Worked example: net spin moments per atom of crystals that contain barium

For this exercise we calculated the net spin moments per atom of 10 crystals that contain barium with r2SCAN, using VASP, and collected the results in the table. Each crystal structure was first relaxed with PBE+U, and the calculations started from these geometries. The column with the mean atomic mass comes straight from the formula, not from the calculations.

| crystal | mean atomic mass (u) | net moment per atom (μB) |
|---|---|---|
| Ba2Mn2O5 (Ima2) | 51.6 | 0.89 |
| KBaMnO3 (Cmce) | 46.6 | 0.67 |
| BaV2P4O14 (P-1) | 28.0 | 0.19 |
| Ba4CoRe2O12 (R-3m) | 61.7 | 0.16 |
| Ba2CrRhO5 (Fmmm) | 56.6 | 0.08 |
| Ba2Tl2NiO6 (Aea2) | 76.2 | 0.00 |
| BaFe2F8 (I422) | 36.5 | 0.00 |
| Ba2Al2FeO6 (C2/m) | 43.7 | 0.00 |
| BaVF7 (P2_1/m) | 35.7 | 0.00 |
| Ba4In2Ni2O9 (Fmmm) | 61.2 | 0.00 |

The mean atomic mass does not follow the net spin moment per atom in any recognisable way in this set.